Crystals of space group Pm that contain sulfur: volume per atom, formation energy and density

For 14 crystals of space group Pm that contain sulfur we ran PBE+D3(BJ) calculations in the unnamed plane-wave code. The table shows the resulting volume per atom, formation energy and density. The mean atomic mass does not come out of the calculations but follows from the chemical formula.

\begin{tabular}{lrrrr}
\hline
crystal & volume per atom (Å³) & mean atomic mass (u) & formation energy (eV/atom) & density (g/cm³) \\
\hline
In8Se5S3 & 28.40 & 88 & -0.52 & 5.15 \\
Hf2WMoSe3S5 & 20.15 & 86 & -0.99 & 7.10 \\
As2SeSBrCl & 23.68 & 63 & -0.42 & 4.40 \\
Sb4Te2Se3S & 27.54 & 101 & -0.20 & 6.10 \\
Bi4SeS5 & 25.96 & 108 & -0.47 & 6.88 \\
As4Se2S2Br3Cl & 24.06 & 66 & -0.42 & 4.58 \\
Pt3SnSe7S & 20.91 & 107 & -0.38 & 8.53 \\
Hf2ReWSe3S5 & 20.05 & 94 & -0.95 & 7.76 \\
Ge4Se3S5 & 20.48 & 57 & -0.27 & 4.65 \\
Al8Se5S3 & 23.47 & 44 & -0.75 & 3.13 \\
Bi2Sb2Te5S & 31.50 & 133 & -0.20 & 7.02 \\
Ga8Se5S3 & 23.49 & 66 & -0.62 & 4.63 \\
Ti4Se7S & 20.81 & 65 & -1.03 & 5.16 \\
NbWMo2S8 & 17.42 & 60 & -1.04 & 5.76 \\
\hline
\end{tabular}

Replacing one element by the next heavier member of its group raises the formation energy at each step: Al8Se5S3 -0.75 eV/atom, Ga8Se5S3 -0.62 eV/atom, In8Se5S3 -0.52 eV/atom. Crystals with a higher formation energy tend to have a larger volume per atom as well, though not in every case. An example that breaks the pattern: Ge4Se3S5 (formation energy -0.27 eV/atom, volume per atom 20.48 Å³) and In8Se5S3 (formation energy -0.52 eV/atom, volume per atom 28.40 Å³). Although the formation energy of Ge4Se3S5 is higher, its volume per atom is smaller.